The data set contains 8 nickel-doped crystals. For each, the maximum atomic spin moment, density of states near the Fermi level and distance to the site's neighbours were calculated with PBEsol, using the unnamed code.

\begin{tabular}{lrrrrr}
\hline
crystal & crystal structure & defect & max. spin moment of an atom (μB) & DOS within 0.4 eV of the Fermi level (states/eV per atom) & mean distance to neighbours (Å) \\
\hline
CuPd & CsCl type & Ni-doped, cell of 32 atoms & 0.4 & 1.137 & 2.4970 \\
TiCo & CsCl type & Ni-doped, cell of 32 atoms & 0.8 & 1.141 & 2.5500 \\
PdPt2 & I4/mmm & Ni-doped, cell of 27 atoms & 0.8 & 1.562 & 2.7195 \\
Co & fcc & Ni-doped, cell of 27 atoms & 1.7 & 1.117 & 2.4579 \\
ZrTi2Cr2N5 & R3m & Ni-doped, cell of 40 atoms & 2.0 & 0.511 & 2.1256 \\
GaFe6Bi & P-6m2 & Ni-doped, cell of 24 atoms & 2.3 & 0.817 & 2.6245 \\
GaFeCo2 & Heusler & Ni-doped, cell of 32 atoms & 2.8 & 0.577 & 2.4581 \\
FePd3 & Cu3Au type & Ni-doped, cell of 32 atoms & 3.3 & 1.062 & 2.7039 \\
\hline
\end{tabular}

The maximum atomic spin moment ranges from 0.4 μB for Ni-doped CuPd to 3.3 μB for Ni-doped FePd3. The density of states near the Fermi level and the maximum atomic spin moment broadly move in opposite directions: where the density of states near the Fermi level is higher, the maximum atomic spin moment is usually smaller. The tendency does not hold for Ni-doped FePd3 and Ni-doped ZrTi2Cr2N5. Although the density of states near the Fermi level of Ni-doped FePd3 is higher (1.062 states/eV per atom compared with 0.511 states/eV per atom), its maximum atomic spin moment, 3.3 μB, is larger than that of Ni-doped ZrTi2Cr2N5, 2.0 μB. Although their density of states near the Fermi level is almost equal, 1.137 states/eV per atom for Ni-doped CuPd and 1.117 states/eV per atom for Ni-doped Co, the maximum atomic spin moment differs markedly: 0.4 μB against 1.7 μB. The mean maximum atomic spin moment is 2.8 μB for the 3 crystals that contain iron and 1.1 μB for the rest of the table.